Calculations with PBEsol, performed in VASP, provide the elastic constant C44, isotopically pure lattice thermal conductivity at 300 K and electronic permittivity of the 7 crystals of three elements tabulated below.

```
crystal      structure  C44 (GPa)  lattice thermal conductivity at 300 K, single isotopes (W/(m K))  electronic relative permittivity
LuBO3             R-3c      69.28                                                              7.93                               3.5
LiMgP     half-Heusler      43.48                                                             11.40                               7.0
Sr2CaTe3         P-3m1      30.84                                                              5.92                               6.5
TiPtGe    half-Heusler      85.14                                                             28.23                              19.1
AlGa3P4          P-43m      65.28                                                             56.85                              10.0
Cs2GeCl6         Fm-3m       7.52                                                              0.53                               3.0
MgGeO3             R-3      85.63                                                             15.79                               3.6
```

Among the entries, MgGeO3 has the highest elastic constant C44, at 85.63 GPa, and Cs2GeCl6 has the lowest elastic constant C44, at 7.52 GPa. In general, the elastic constant C44 is higher where the isotopically pure lattice thermal conductivity at 300 K is higher. The trend does not hold for all pairs. The isotopically pure lattice thermal conductivity at 300 K of AlGa3P4 is higher than that of MgGeO3 (56.85 W/(m K) against 15.79 W/(m K)), but its elastic constant C44 is lower (65.28 GPa against 85.63 GPa).